# Formation energy, mean nearest-neighbour distance and density for crystals that contain manganese

The values in the table are not measured but calculated: formation energy, mean nearest-neighbour distance and density for 14 crystals that contain manganese, obtained with PBE in VASP 6.6.1. Calculations of this kind do not tell us whether all of these crystals can be made. Some of them exist only on paper.

| crystal | structure | formation energy (eV/atom) | mean nearest-neighbour distance (Å) | density (g/cm³) |
|---|---|---|---|---|
| ZrMnO3 | R-3 | -2.57 | 2.0692 | 5.182 |
| MnInO3 | P6_3/mmc | -1.63 | 2.0036 | 6.006 |
| TiMnZn2O6 | P4/mmm | -1.50 | 2.0038 | 5.056 |
| TaMn4Al8 | I4/mmm | -0.25 | 2.5322 | 5.683 |
| Mn2Al6Cu3Re | C2/m | -0.22 | 2.5764 | 6.634 |
| Mn4Te2SeS | R3m | -0.21 | 2.5741 | 4.371 |
| MnNiSb | half-Heusler | -0.21 | 2.5587 | 7.578 |
| Zr2MnAl | Heusler | -0.19 | 2.8520 | 6.146 |
| MnZnTe2 | P312 | -0.12 | 2.8745 | 6.475 |
| MnNi4Pd2Pt | Pmmm | -0.07 | 2.6047 | 11.123 |
| HfMn6Sn6 | P6/mmm | -0.05 | 2.7395 | 8.976 |
| ZrHfMn | Imma | -0.03 | 2.7073 | 9.729 |
| MnNi4Cu3 | I4/mmm | 0.00 | 2.5223 | 8.650 |
| MnRu3 | P4/mmm | 0.05 | 2.6461 | 11.062 |

The density ranges from 4.371 g/cm³ for Mn4Te2SeS up to 11.123 g/cm³ for MnNi4Pd2Pt. On the whole, a higher formation energy goes with a higher density in this table. Not every pair follows this. Although Mn4Te2SeS has a higher formation energy than MnInO3 (-0.21 eV/atom against -1.63 eV/atom), its density is lower (4.371 g/cm³ against 6.006 g/cm³). The 3 crystals that contain oxygen have a mean density of 5.415 g/cm³. The others have a mean of 7.857 g/cm³.